### Calculated distance to the site's neighbours, density of states near the Fermi level and change in volume per atom for point defects in crystals that contain nitrogen

We look at 17 point defects in crystals that contain nitrogen. Their distance to the site's neighbours, density of states near the Fermi level and change in volume per atom were calculated with PBEsol. The code was VASP 6.6.1.

```
crystal     crystal structure                      defect  mean distance to neighbours (Å)  DOS within 0.4 eV of the Fermi level (states/eV per atom)  change in volume (%)
TaNb3N4                  Pmm2                     16.7% V                           2.1481                                                       0.24                  -2.2
ZrTiN2                  P-6m2                      25% Hf                           2.2046                                                       0.30                   2.6
Zr4HfCN4                  R3m                     8.33% P                           2.4695                                                       0.30                   3.3
HfTaN2                  P-6m2   P-doped, cell of 36 atoms                           2.3667                                                       0.34                   2.9
Ti3CN2                  P-3m1  Sn-doped, cell of 24 atoms                           2.1942                                                       0.36                   2.8
Hf3Ti2MoN6                 Pm                    16.7% Cl                           2.5356                                                       0.37                   9.8
HfTiN2                 P4/mmm  Na-doped, cell of 32 atoms                           2.2186                                                       0.38                  -0.3
TiNbCN                 P4/mmm   W-doped, cell of 32 atoms                           2.1494                                                       0.39                  -0.5
Hf2Ti3N5                 Immm                      10% Se                           2.4560                                                       0.39                   7.1
TaNbCN                   P3m1                      25% Zr                           2.2556                                                       0.39                   1.7
Ti6CN5                   P2/m                     16.7% V                           2.0886                                                       0.42                  -1.7
WN                     P6_3mc   V-doped, cell of 32 atoms                           2.1340                                                       0.42                  -0.9
TiMoN2                  P-6m2                      25% Sb                           2.2836                                                       0.42                   4.1
RuMo7N8                 P-3m1                    14.3% Nb                           2.2372                                                       0.47                   0.9
Ti2N                 I4_1/amd                       10% C                           2.0695                                                       0.48                   0.6
NbCrN                  P4/nmm                      25% Bi                           2.3577                                                       0.52                   7.2
La3InN                  Pm-3m                       25% C                           2.5576                                                       0.61                   1.7
```

Distance to the site's neighbours and change in volume per atom tend to go together. Where the distance to the site's neighbours is larger, the change in volume per atom is usually larger too. Compare La3InN with 25% C with TiMoN2 with 25% Sb. La3InN with 25% C has the larger distance to the site's neighbours: 2.5576 Å against 2.2836 Å. Its change in volume per atom is smaller, though: 1.7 % against 4.1 %. A further exception is TaNb3N4 with 16.7% V compared with Ti2N with 10% C. TaNb3N4 with 16.7% V has a larger distance to the site's neighbours (2.1481 Å vs. 2.0695 Å), but its change in volume per atom is smaller (-2.2 % vs. 0.6 %). The mean distance to the site's neighbours is 2.4093 Å for the 5 crystals that contain hafnium, and 2.2233 Å for the others. The largest distance to the site's neighbours in the table belongs to La3InN with 25% C. The smallest belongs to Ti2N with 10% C.